The table lists band gap on the k-point mesh and maximum atomic spin moment for 17 crystals that contain barium, calculated with r2SCAN in VASP. The crystal structures had been relaxed with PBE+U before these calculations. A gap below 0.1 eV counts as zero.

\begin{tabular}{lrrr}
\hline
crystal & structure & gap on the k-point mesh (eV) & max. spin moment of an atom (μB) \\
\hline
BaNa2V2O7 & Cmcm & 0.35 & 0.00 \\
Ba2CaV2O7 & Cmc2\_1 & 0.12 & 0.93 \\
BaSr3VO6 & R-3c & 0.45 & 0.95 \\
Ba4Zr3VO12 & P4/mmm & 0.00 & 0.98 \\
Ba2SrNi2O5 & Immm & 0.72 & 1.51 \\
Ba5NiSn3O12 & P31m & 1.81 & 1.54 \\
Ba5V2SbO10 & Cm & 0.39 & 1.69 \\
BaCr2F10 & Fmm2 & 0.86 & 1.97 \\
BaCr4Cu3O12 & R-3 & 0.00 & 2.64 \\
Ba2CrRuO6 & I4/mmm & 0.80 & 2.70 \\
BaCr2Sb2O7 & C2 & 1.15 & 2.71 \\
Ba3Cr2O6 & I4/mmm & 0.00 & 2.83 \\
Ba2Cr2SiO7 & P2\_1 & 0.84 & 2.94 \\
Ba2SrMn2O6 & I4/mmm & 0.00 & 3.69 \\
BaMn4Ni3O12 & R-3 & 0.00 & 3.76 \\
Ba2MnAlO5 & Imma & 0.00 & 3.85 \\
Ba4MnO5 & I4/m & 1.87 & 4.54 \\
\hline
\end{tabular}

A pair close in maximum atomic spin moment is Ba2SrNi2O5 and Ba5NiSn3O12 (1.51 μB, 1.54 μB). Their band gaps on the k-point mesh are 0.72 eV and 1.81 eV. The maximum atomic spin moment and the band gap on the k-point mesh do not follow each other in any clear way here.